# Crystals of space group P-6m2: calculated band gap, density, formation energy and volume per atom

The following data cover 12 crystals of space group P-6m2. For each crystal they give the band gap, density, formation energy and volume per atom, calculated with PBE+D4 in CP2K.

```
crystal        band gap (eV)  density (g/cm³)  formation energy (eV/atom)  volume per atom (Å³)
Mg3ZnO4                2.385             3.71                     -2.4101                  11.3
La2Se2S                1.035             4.51                     -1.7928                  34.4
Mg3ZnS4                1.631             2.71                     -1.3178                  20.4
GaInO2                 0.000             6.09                     -1.2442                  14.8
Ca4Cd4AsP3Cl4          0.276             3.48                     -1.0920                  27.4
Mg2PCl                 0.857             2.06                     -0.9619                  23.1
Ba6Bi2PN               0.343             5.57                     -0.8454                  38.4
Al2SeS                 1.192             3.01                     -0.8146                  22.8
Ga2SeS                 1.037             4.56                     -0.6663                  22.8
In2SeS                 0.370             5.11                     -0.5627                  27.7
GaInSe2                0.316             5.30                     -0.5054                  26.8
GaInTe2                0.186             5.62                     -0.2846                  32.5
```

At 6.09 g/cm³, the density of GaInO2 is the highest in the set. At 2.06 g/cm³, that of Mg2PCl is the lowest. Crystals with a larger band gap tend to have a lower density. The trend does not hold for Mg3ZnO4 relative to Mg2PCl. The band gap is larger for Mg3ZnO4 (2.385 eV) than for Mg2PCl (0.857 eV). The density of Mg3ZnO4 (3.71 g/cm³) is nonetheless higher than that of Mg2PCl (2.06 g/cm³). Ga2SeS likewise breaks the pattern relative to Ca4Cd4AsP3Cl4. It has the larger band gap of the two, 1.037 eV compared with 0.276 eV. Its density is nonetheless higher, 4.56 g/cm³ compared with 3.48 g/cm³. The series Al2SeS 3.01 g/cm³, Ga2SeS 4.56 g/cm³, In2SeS 5.11 g/cm³ differs only in one element, taken from successive rows of one group. Along it, the density increases at each step.

A known tendency of PBE+D4 is to give band gaps below the measured ones.